Each of the 10 point defects in crystals that contain hafnium in the table was calculated with PET-OMat-S using UPET, and the columns give their distance to the site's neighbours and change in volume per atom.

| crystal | crystal structure | defect | mean distance to neighbours (Å) | change in volume (%) |
|---|---|---|---|---|
| Ba2ZrHfO6 | P4/mmm | 16.7% Cl | 3.031 | 27.738 |
| HfAl2W3C2 | P3m1 | Hg-doped, cell of 32 atoms | 2.989 | 1.278 |
| ZrHf4Ti2IrSi8 | Pm | 25% Na | 2.773 | 1.221 |
| Zr3HfO8 | Amm2 | 12.5% N | 2.565 | 1.448 |
| HfTiCN | Pm | 12.5% Cl | 2.496 | 2.993 |
| Hf4C3N | R-3m | 25% Zr, −0.5% biaxial strain in the (0001) plane | 2.345 | 0.651 |
| HfO2 | Pca2_1 | 12.5% Zr | 2.173 | 0.376 |
| HfTiH4 | R-3m | 25% Zr | 2.043 | 0.797 |
| Hf3Si3N8 | R3 | 6.25% C | 1.903 | 1.133 |
| HfB2 | P6/mmm | C-doped, cell of 24 atoms | 1.779 | -0.994 |

The change in volume per atom ranges from -0.994 % for C-doped HfB2 to 27.738 % for Ba2ZrHfO6 with 16.7% Cl. On the whole, the distance to the site's neighbours is larger where the change in volume per atom is larger. The trend does not hold for HfTiCN with 12.5% Cl and Hg-doped HfAl2W3C2. With 2.993 %, HfTiCN with 12.5% Cl has the larger change in volume per atom (against 1.278 % for Hg-doped HfAl2W3C2), but its distance to the site's neighbours is smaller: 2.496 Å against 2.989 Å. Another case of this kind is Hf3Si3N8 with 6.25% C compared with Hf4C3N with 25% Zr. Although the change in volume per atom of Hf3Si3N8 with 6.25% C (1.133 %) is larger than that of Hf4C3N with 25% Zr (0.651 %), the distance to the site's neighbours of Hf3Si3N8 with 6.25% C (1.903 Å) is smaller than that of Hf4C3N with 25% Zr (2.345 Å). Among the entries, 3 crystals contain zirconium. Their change in volume per atom averages 10.136 %, while the others average 0.891 %.